## Elastic constant C33 and Poisson's ratio of crystals of space group P-6m2

Let us work through a set of 12 crystals of space group P-6m2. Their elastic constant C33 and Poisson's ratio were calculated with VASP at the PBEsol level and are listed below.

```
crystal,C33 (GPa),Poisson's ratio
VSnH,191.74,0.277
TiNb2N3,798.94,0.236
Ta2W3C5,900.49,0.240
MgCdSe2,82.05,0.372
SrLiAs,90.58,0.214
CrMo3N4,832.28,0.252
Au3Pd,246.95,0.404
Y4P2Se3,121.77,0.364
CaLiAs,101.33,0.234
Ta2AsP,414.31,0.243
SiC,533.86,0.188
BaLiAs,80.58,0.232
```

If we sort the crystals by Poisson's ratio, the elastic constant C33 values come out in no recognisable order. Reading down the Poisson's ratio column, Au3Pd has the highest value at 0.404, and SiC has the lowest at 0.188.